### C-axis product of resistivity and mean free path, mean nearest-neighbour distance, basal-plane Drude plasma energy and density for a set of crystals of space group I4/mmm

VASP calculations at the PBEsol level gave the c-axis product of resistivity and mean free path, mean nearest-neighbour distance, basal-plane Drude plasma energy and density of 16 crystals of space group I4/mmm shown in the table.

```
crystal   c-axis product of resistivity and mean free path (×10⁻¹⁶ Ω m²)  mean nearest-neighbour distance (Å)  basal-plane Drude plasma energy (eV)  density (g/cm³)
Si3Sn                                                                5.0                               2.8420                                 14.29              4.8
Ti2AlCu                                                             11.0                               2.7306                                  5.49              5.3
SrCu2As2                                                            16.2                               2.6080                                  4.11              6.5
ScCu3                                                               17.2                               2.6602                                  5.48              7.2
BaAg2As2                                                            16.8                               2.8230                                  2.80              7.4
TiCo3                                                                7.3                               2.5061                                  4.35              8.3
LuFe2B2C                                                            14.7                               1.8447                                  3.93              8.5
AlTc2                                                               13.0                               2.5995                                  5.22              9.0
NiCu2                                                                8.4                               2.4749                                  6.47              9.4
InCo2Ni                                                              8.8                               2.5934                                  5.07              9.7
TiPd2                                                               22.6                               2.6529                                  4.98              9.7
NiRu2                                                                7.3                               2.5899                                  7.31             11.6
Ti2W3                                                               12.1                               2.7036                                  5.75             13.6
TiAu2                                                               32.8                               2.7879                                  2.48             14.9
Au3Pt                                                                9.6                               2.8303                                  6.58             19.8
PtRhIr2                                                              4.2                               2.7128                                  8.71             20.0
```

For most crystals in the table, a larger c-axis product of resistivity and mean free path corresponds to a lower basal-plane Drude plasma energy. This does not hold for Ti2W3 and TiCo3: Ti2W3 has the larger c-axis product of resistivity and mean free path of the two, 12.1 ×10⁻¹⁶ Ω m² compared with 7.3 ×10⁻¹⁶ Ω m², while its basal-plane Drude plasma energy of 5.75 eV is higher than the 4.35 eV of TiCo3.

The same kind of exception occurs for ScCu3 and LuFe2B2C. Although ScCu3 has the larger c-axis product of resistivity and mean free path of the two (17.2 ×10⁻¹⁶ Ω m² against 14.7 ×10⁻¹⁶ Ω m²), its basal-plane Drude plasma energy is higher: 5.48 eV against 3.93 eV. The basal-plane Drude plasma energy is highest for Si3Sn (14.29 eV) and lowest for TiAu2 (2.48 eV).